### Computed Young's modulus, bulk modulus and minimum direct gap for crystals that contain tin

For 8 crystals that contain tin, the Young's modulus, bulk modulus and minimum direct gap were calculated with PBE+D3(BJ) using GPAW and are given below.

```
crystal	structure	Young's modulus (GPa)	bulk modulus (GPa)	minimum direct gap (eV)
SnPbI6	R3	14.44	12	0.720
ZrSnSe4	P-3m1	55.75	36	0.800
SnS2	Fd-3m	70.03	43	1.216
PtSn2S6	P-3m1	67.21	43	1.471
SnS2	I-42d	30.46	20	1.601
HfSnS4	P-3m1	62.81	38	1.619
MgSnO2	I4mm	62.20	67	2.062
TiSnF8	Cmmm	92.56	48	3.674
```

Crystals with a higher Young's modulus tend to have a higher bulk modulus as well. Compared with MgSnO2, SnS2 (Fd-3m) has a higher Young's modulus, 70.03 GPa against 62.20 GPa, and nevertheless a lower bulk modulus, 43 GPa against 67 GPa. Although HfSnS4 and MgSnO2 share almost the same Young's modulus (62.81 GPa, 62.20 GPa), their bulk moduli differ clearly, at 38 GPa and 67 GPa.